# Values of elastic constant C12, Young's modulus, degree of spin polarisation near the Fermi level and elastic constant C11 in crystals of space group P4/mmm

Below you will find 6 crystals of space group P4/mmm, each with its elastic constant C12, Young's modulus, degree of spin polarisation near the Fermi level and elastic constant C11 as calculated in VASP with PBEsol.

\begin{tabular}{lrrrr}
\hline
crystal & C12 (GPa) & Young's modulus (GPa) & degree of spin polarisation (\%) & C11 (GPa) \\
\hline
Mn2NiPt & 79 & 188.29 & 14 & 213.02 \\
MnAl2Ni3 & 162 & 164.89 & 21 & 196.45 \\
Hf3VN4 & 260 & 407.12 & 25 & 527.65 \\
FePt2Mo & 87 & 354.53 & 27 & 524.00 \\
LiVO2 & 216 & 204.73 & 57 & 228.54 \\
CoNi & 95 & 308.54 & 73 & 447.87 \\
\hline
\end{tabular}

Hf3VN4 has the highest Young's modulus in the table, at 407.12 GPa. The lowest Young's modulus belongs to MnAl2Ni3, at 164.89 GPa. Here the elastic constant C11 and the Young's modulus put the crystals in precisely the same order. The 3 crystals that contain nickel have a mean Young's modulus of 220.57 GPa, the others one of 322.13 GPa.